# Density of states near the Fermi level, density and volume per atom for a set of crystals of two elements

For 7 crystals of two elements, the table gives the density of states near the Fermi level, density and volume per atom as calculated with WC. The calculations were run in GPAW.

| crystal | structure | DOS within 0.2 eV of the Fermi level (states/eV per atom) | density (g/cm³) | volume per atom (Å³) |
|---|---|---|---|---|
| NbGe2 | P6_222 | 0.4 | 8.267 | 15.946 |
| YPt2 | cubic Laves | 0.6 | 14.432 | 18.374 |
| ZrCo2 | cubic Laves | 1.3 | 8.758 | 13.215 |
| ZnIn | CsCl type | 0.4 | 7.382 | 20.268 |
| AgPt | P4/nmm | 0.9 | 15.878 | 15.842 |
| PtRu | P4/nmm | 0.9 | 17.224 | 14.275 |
| Au3Sn | Cu3Au type | 0.4 | 15.667 | 18.803 |

Crystals with a higher density of states near the Fermi level mostly have a smaller volume per atom. This does not hold for YPt2 and NbGe2. Although YPt2 has a higher density of states near the Fermi level, 0.6 states/eV per atom against 0.4 states/eV per atom, its volume per atom of 18.374 Å³ is larger than the 15.946 Å³ of NbGe2. The volume per atom ranges from 13.215 Å³ for ZrCo2 to 20.268 Å³ for ZnIn.